For 17 aluminium vacancies, we calculated maximum shift of a host atom, defect formation energy and outward shift of the neighbours with PBEsol in Quantum ESPRESSO 7.5. The results are in the table.

```
crystal	crystal structure	defect	max. shift of a host atom (Å)	defect formation energy (eV)	mean outward shift of neighbours (Å)
La2AlFeO6	R-3	Al vacancy, cell of 39 atoms	0.25	6.3	0.17
AlF3	R-3c	Al vacancy, cell of 31 atoms	0.26	3.9	-0.07
AlIn3As2P2	Pm	Al vacancy, cell of 31 atoms	0.39	4.4	-0.19
Al4CuRu	R-3m	Al vacancy (4-fold site), cell of 23 atoms	0.10	2.6	-0.05
Al2Au	antifluorite	Al vacancy, cell of 23 atoms	0.05	1.2	0.04
LiAl	R-3m	Al vacancy, +2% biaxial strain in the (111) plane, cell of 31 atoms	0.53	0.6	-0.22
LaYAl2O6	R32	Al vacancy, cell of 39 atoms	0.57	12.2	0.12
Ta2AlC	P6_3/mmc	Al vacancy, cell of 31 atoms	0.07	3.3	-0.01
TaNb3Al4O16	Immm	Al vacancy (site 2 of 2), cell of 23 atoms	0.33	12.3	0.21
AlIn2PN2	Cm	Al vacancy (next to 1 N), cell of 35 atoms	0.63	4.9	0.08
Al3InO6	R3	Al vacancy (site 2 of 3), cell of 39 atoms	0.20	12.0	0.17
ScAl2InO6	R3	Al vacancy (site 2 of 2), cell of 39 atoms	0.33	12.4	0.19
Ti3Al8Mo	Imm2	Al vacancy (site 7 of 8), cell of 23 atoms	0.17	1.7	-0.01
Al3NO3	R-3m	Al vacancy (next to 1 N and 3 O), cell of 27 atoms	0.13	10.5	0.12
Al2PN	R3m	Al vacancy (4-fold site), −1.5% biaxial strain in the (0001) plane, cell of 27 atoms	0.74	1.0	0.18
Al2GaN3	P3m1	Al vacancy (site 2 of 2), cell of 23 atoms	0.25	9.2	0.24
AlGa2N3	Imm2	Al vacancy, cell of 29 atoms	0.24	9.3	0.21
```

Knowing the defect formation energy of a crystal here does not tell much about its maximum shift of a host atom. Of the crystals, 3 contain phosphorus. Their mean maximum shift of a host atom is 0.59 Å, against 0.25 Å for the others.

The defects are neutral. Their energies are for atoms exchanged with the pure elements.